### Computed minimum direct gap and Young's modulus, crystals that contain gallium

The table lists the minimum direct gap and Young's modulus of 8 crystals that contain gallium, calculated with PBEsol in VASP.

<table>
<tr><th>crystal</th><th>structure</th><th>minimum direct gap (eV)</th><th>Young's modulus (GPa)</th></tr>
<tr><td>NbGaO4</td><td>Pmc2_1</td><td>2.08</td><td>47</td></tr>
<tr><td>AlGa3P4</td><td>P-4m2</td><td>1.49</td><td>128</td></tr>
<tr><td>LuGaIn2O6</td><td>P-6m2</td><td>1.47</td><td>149</td></tr>
<tr><td>AlGaCu2O4</td><td>P2/m</td><td>1.47</td><td>187</td></tr>
<tr><td>AlGaInP3</td><td>Imm2</td><td>1.42</td><td>107</td></tr>
<tr><td>Sc2AlGaSe6</td><td>R3</td><td>1.24</td><td>76</td></tr>
<tr><td>AlGa3InAs5</td><td>Imm2</td><td>0.37</td><td>96</td></tr>
<tr><td>AlGa2InSb4</td><td>Pm</td><td>0.18</td><td>69</td></tr>
</table>

At 187 GPa, the Young's modulus of AlGaCu2O4 is the highest in the table. At 47 GPa, that of NbGaO4 is the lowest. Across these crystals, the Young's modulus varies without a clear dependence on the minimum direct gap. The minimum direct gap hardly separates AlGa3P4 (1.49 eV) from AlGaCu2O4 (1.47 eV), while the Young's modulus does, with 128 GPa against 187 GPa.